Calculated mean nearest-neighbour distance, elastic constant C11 and Young's modulus of crystals of space group P4/mmm

The table lists the mean nearest-neighbour distance, elastic constant C11 and Young's modulus of 14 crystals of space group P4/mmm, calculated with PET-OMat-S in UPET.

| crystal | mean nearest-neighbour distance (Å) | C11 (GPa) | Young's modulus (GPa) |
|---|---|---|---|
| AlRh2Ir | 2.6473 | 412.47 | 305.9 |
| NbCo2Rh | 2.6350 | 339.77 | 315.7 |
| CoNi2Pd | 2.4940 | 333.58 | 217.2 |
| Ni2CN | 2.0256 | 323.34 | 168.9 |
| LaEuTi2O6 | 2.1314 | 317.60 | 219.0 |
| K2IrMoO6 | 2.1137 | 303.92 | 240.9 |
| Mn6AlNiC2 | 2.0563 | 270.02 | 192.4 |
| MnFeCo2Ni2Pt2 | 2.5164 | 260.24 | 224.4 |
| Mn3Ni8Pt | 2.5181 | 243.39 | 233.4 |
| TiVPb2O6 | 2.1283 | 219.92 | 151.2 |
| MnFeCoNi5 | 2.4874 | 182.73 | 198.4 |
| Al4Ni5Cu | 2.4787 | 180.55 | 151.7 |
| Mn6PtIrN2 | 2.0968 | 153.59 | 145.6 |
| Pb4Te3Se | 3.1919 | 60.66 | 46.7 |

The Young's modulus follows the elastic constant C11 in most cases: a higher elastic constant C11, a higher Young's modulus. Compare Ni2CN and Mn3Ni8Pt: elastic constant C11 323.34 GPa and 243.39 GPa, Young's modulus 168.9 GPa and 233.4 GPa. Despite the higher elastic constant C11, Ni2CN has the lower Young's modulus. Of all entries, the Young's modulus is highest for NbCo2Rh, at 315.7 GPa, and lowest for Pb4Te3Se, at 46.7 GPa.